The table summarizes HSE06@PBE results from GPAW 26.7.0 for the band gaps of 10 crystals that contain selenium. The geometries were taken from an earlier relaxation carried out with PBE. Unlike the other columns, the mean atomic mass comes from the formula alone rather than from the calculations.

| crystal | band gap (eV) | mean atomic mass (u) |
|---|---|---|
| TaNbSe5 (Cm) | 1.0 | 95.5 |
| Li4Y3GaSe8 (R3m) | 1.5 | 62.2 |
| Mg2SeS (P4/mmm) | 3.1 | 39.9 |
| Cd8Te3SeS4 (P3m1) | 0.9 | 93.1 |
| Ca2TeSe (R-3m) | 2.5 | 71.7 |
| K2Se5 (P2_12_12_1) | 1.8 | 67.6 |
| Al2Se3 (C2/m) | 1.6 | 58.2 |
| Na2ZnSe2 (P2_1/c) | 2.6 | 53.9 |
| Ge6Te3Se2S (C2) | 0.6 | 84.0 |
| SnPb2SeS2 (Cm) | 0.6 | 112.7 |

Broadly, crystals with a higher mean atomic mass tend to have a smaller band gap. TaNbSe5 does not fit this tendency: its mean atomic mass is higher than that of Ge6Te3Se2S (95.5 u against 84.0 u), yet its band gap is larger (1.0 eV against 0.6 eV). Likewise, the mean atomic mass of Ca2TeSe (71.7 u) is higher than that of Li4Y3GaSe8 (62.2 u), even though the band gap of Ca2TeSe is larger: 2.5 eV against 1.5 eV.